Crystals of space group P-31m that contain oxygen: formation energy, volume per atom, lattice parameter c and band gap on the k-point mesh

For 7 crystals of space group P-31m that contain oxygen, we calculated the formation energy, volume per atom, lattice parameter c and band gap on the k-point mesh with PBE+U in VASP, and the results are gathered in the table below. A gap below 0.1 eV counts as zero.

| crystal | formation energy (eV/atom) | volume per atom (Å³) | c (Å) | gap on the k-point mesh (eV) |
|---|---|---|---|---|
| Cs2Mn2In2O7 | -1.787 | 15.6 | 7.42 | 0.0 |
| Rb2Co2Ge2O7 | -1.810 | 13.2 | 6.94 | 2.1 |
| Na3Mn2Ag2O6 | -1.257 | 13.2 | 6.28 | 0.0 |
| Na2Mn2Ge2O7 | -2.066 | 12.9 | 6.84 | 1.4 |
| Rb2Fe2Si2O7 | -2.248 | 12.6 | 6.80 | 0.2 |
| Rb2Co2Si2O7 | -2.178 | 12.3 | 6.73 | 0.1 |
| Na3LiMn2O6 | -1.958 | 10.4 | 5.52 | 1.8 |

Among these crystals, Cs2Mn2In2O7 has the largest volume per atom, at 15.6 Å³, and Na3LiMn2O6 the smallest volume per atom, at 10.4 Å³. There is a general tendency for the lattice parameter c to be larger in crystals whose volume per atom is larger. Not every pair follows this. Although Na3Mn2Ag2O6 has a larger volume per atom than Rb2Fe2Si2O7 (13.2 Å³ against 12.6 Å³), its lattice parameter c is smaller (6.28 Å against 6.80 Å). A word of caution: such calculations say nothing about whether all of these crystals can be made, and some of them exist only on paper.